# Data on density of states near the Fermi level and maximum atomic spin moment for crystals that contain tantalum

The table lists the density of states near the Fermi level and maximum atomic spin moment of 6 crystals that contain tantalum, calculated with PBEsol in CP2K. Prior relaxation of the structures used PBE+D3(BJ).

| crystal | DOS within 0.2 eV of the Fermi level (states/eV per atom) | max. spin moment of an atom (μB) |
|---|---|---|
| TaVSe4 (P-6m2) | 0.629 | 1.080 |
| TaReSeS3 (P3m1) | 0.720 | 0.111 |
| TaVS4 (P-6m2) | 0.623 | 0.894 |
| TaFeS4 (P-6m2) | 0.877 | 0.000 |
| TaMnS4 (P-6m2) | 0.685 | 1.485 |
| TaReSe3S (P3m1) | 0.742 | 0.101 |

A larger maximum atomic spin moment mostly goes with a lower density of states near the Fermi level. TaMnS4 departs from this trend: its maximum atomic spin moment of 1.485 μB exceeds the 0.894 μB of TaVS4, yet its density of states near the Fermi level of 0.685 states/eV per atom is higher than the 0.623 states/eV per atom of TaVS4. The highest density of states near the Fermi level belongs to TaFeS4 (0.877 states/eV per atom), the lowest to TaVS4 (0.623 states/eV per atom).